Computed values of mean nearest-neighbour distance, formation energy and density for crystals that contain niobium

For this report I calculated the mean nearest-neighbour distance, formation energy and density of 15 crystals that contain niobium with PET-OMat-S, using UPET, and the results are collected in the table.

| crystal | structure | mean nearest-neighbour distance (Å) | formation energy (eV/atom) | density (g/cm³) |
|---|---|---|---|---|
| HfNbN | P4/nmm | 2.192 | −1.16 | 11.092 |
| Nb4N3 | I4/mmm | 2.198 | −0.94 | 8.040 |
| ZrHf2NbN4 | Cmmm | 2.257 | −1.61 | 10.683 |
| NbCrS4 | Cmmm | 2.374 | −0.68 | 3.923 |
| Nb2SiN | P4/mmm | 2.413 | −0.19 | 6.667 |
| TiTaNb2Co8 | R3m | 2.489 | −0.21 | 9.782 |
| NbV3Se8 | C2/m | 2.502 | −0.61 | 5.979 |
| NbPSe | Immm | 2.541 | −0.73 | 6.329 |
| Nb2GeS | Imm2 | 2.560 | −0.62 | 7.148 |
| NbAlCo2 | Heusler | 2.585 | −0.42 | 7.425 |
| YNb3Mn3Ge6 | P6mm | 2.606 | −0.33 | 7.349 |
| HfNbAs4 | Cm | 2.676 | −0.55 | 8.166 |
| Nb4Bi2SbAs | Pc | 2.728 | 0.02 | 9.463 |
| NbW6 | C2/m | 2.747 | −0.03 | 17.277 |
| ZrNb5 | P2/m | 2.800 | 0.04 | 8.105 |

Of all the crystals in the table, ZrNb5 has the highest formation energy (0.04 eV/atom) and ZrHf2NbN4 the lowest (−1.61 eV/atom). There is a rough trend in the table. The crystals with a larger mean nearest-neighbour distance usually also have a higher formation energy.

For Nb2GeS and Nb2SiN, the relation is reversed. The mean nearest-neighbour distance of Nb2GeS is larger (2.560 Å against 2.413 Å), but its formation energy is lower (−0.62 eV/atom against −0.19 eV/atom). If I only take the 3 crystals that contain hafnium, the mean formation energy is −1.11 eV/atom. The other crystals give a mean of −0.39 eV/atom.